The following values of density and volume per atom for 15 crystals that contain lead are calculated, not measured. The calculations used PET-MAD-S 1.6 as implemented in UPET 0.3.1. No calculation is needed for the mean atomic mass, which is determined by the formula.

| crystal | structure | density (g/cm³) | volume per atom (Å³) | mean atomic mass (u) |
|---|---|---|---|---|
| GeSnPb2 | P3m1 | 7.118 | 35.33 | 151.44 |
| La5Pb3 | P6_3/mcm | 7.756 | 35.22 | 164.52 |
| CsPbCl3 | Pnma | 4.391 | 33.77 | 89.29 |
| Pb5Te2Se2S | R3m | 7.893 | 31.16 | 148.12 |
| TlPbCl3 | Pnma | 5.773 | 29.79 | 103.59 |
| Si4Ge4SnPb3 | P1 | 5.942 | 26.62 | 95.26 |
| KNaPbPN | Pmm2 | 3.991 | 26.15 | 62.85 |
| Ag2GePbS4 | Fmm2 | 5.369 | 24.12 | 77.98 |
| Al2Pb | CdI2 type | 6.602 | 21.89 | 87.05 |
| Zn2PbP2 | P-4m2 | 6.695 | 19.84 | 79.98 |
| La2HfPbO6 | R-3 | 7.814 | 16.14 | 75.95 |
| LiPb2IO6 | Fm-3m | 8.328 | 12.85 | 64.42 |
| Si3PbC4 | P-43m | 5.822 | 12.10 | 42.44 |
| VAlPb2O6 | Amm2 | 8.298 | 11.77 | 58.83 |
| Si5PbN8 | Pm | 4.778 | 11.41 | 32.83 |

The largest volume per atom here belongs to GeSnPb2 (35.33 Å³), and the smallest to Si5PbN8 (11.41 Å³). There is a broad tendency for the mean atomic mass and the volume per atom to rise together, with some exceptions.

Compare Zn2PbP2 and KNaPbPN: the mean atomic mass is higher for Zn2PbP2 (79.98 u as opposed to 62.85 u), yet the volume per atom of Zn2PbP2 is smaller, at 19.84 Å³ against 26.15 Å³. Likewise, TlPbCl3 has a higher mean atomic mass than CsPbCl3 (103.59 u and 89.29 u respectively), although its volume per atom, 29.79 Å³, is smaller than the 33.77 Å³ found for CsPbCl3. Splitting the table, the 3 crystals that contain oxygen give a mean volume per atom of 13.59 Å³, while the others give 25.62 Å³.